For 16 crystals of space group Fmmm, the maximum atomic spin moment and band gap on the k-point mesh were calculated with PBE+U using VASP 6.6.1, and the results are collected in the table below. Gaps under 0.1 eV are given as zero.

```
crystal	max. spin moment of an atom (μB)	gap on the k-point mesh (eV)
Gd2Rh5B4	7.0	0.00
Gd2AgGe3	6.9	0.00
Gd2BeGe3	6.9	0.00
Sr4Gd2Pt6O13	6.8	0.00
Eu3Rh8B6	6.7	0.00
SrEu2Rh8B6	6.7	0.00
Eu3Fe2Rh6B6	6.7	0.00
Sr2CaMn3O6	4.4	0.77
Ba2LaFe3O7	4.2	1.25
KLiMn3O7	3.2	0.81
NaLiMn3O7	3.1	0.95
CsRb2Co2F7	2.8	3.42
Rb2NaCo2F7	2.8	3.40
Na3Co2F7	2.8	3.41
Sr4In2Co2O9	2.5	1.83
Sr2LiCo3O6	1.6	0.86
```

As the maximum atomic spin moment becomes larger, the band gap on the k-point mesh mostly becomes smaller, with some exceptions. Compare CsRb2Co2F7 with Sr2LiCo3O6: CsRb2Co2F7 has the larger maximum atomic spin moment (2.8 μB against 1.6 μB) but the larger band gap on the k-point mesh (3.42 eV against 0.86 eV). The mean band gap on the k-point mesh is 3.41 eV among the 3 crystals that contain fluorine and 0.50 eV among the remainder.